## Computed minimum direct gaps of crystals that contain nitrogen

We calculated the minimum direct gaps of 16 crystals that contain nitrogen with rev-vdW-DF2 in VASP. The table gives the values. All structures used here had first been relaxed with PBE. The mean atomic mass in the table was not a result of the calculations but followed from the formula of each crystal.

```
crystal   structure  minimum direct gap (eV)  mean atomic mass (u)
Hf5GeN8         I-4                      1.9                 76.94
HfGe5N8       F-43m                      1.4                 46.69
ScGaInN3       I4mm                      0.6                 45.25
InAlN2           Cm                      1.1                 42.45
Ge5SnN8       F-43m                      1.4                 42.42
ZnGeN2       Pna2_1                      1.7                 41.51
Sc2InN3        Immm                      1.6                 41.13
Ge3N4        P6_3/m                      1.7                 39.13
SiGe5N8       F-43m                      1.9                 35.95
ZnSiN2         R-3m                      2.6                 30.37
ZnSiN2       Pna2_1                      3.5                 30.37
Sc2AlN3      I4/mmm                      0.4                 26.49
Si2GeN4          Pm                      3.6                 26.40
ScAlN2       P4/mmm                      0.7                 24.99
Si5GeN8         I-4                      3.7                 23.22
Al3B3PN5       P3m1                      1.1                 17.87
```

Si5GeN8 gave the largest minimum direct gap of all the crystals listed (3.7 eV), and Sc2AlN3 gave the smallest minimum direct gap (0.4 eV). Within this set, knowing the mean atomic mass of a crystal said little about its minimum direct gap.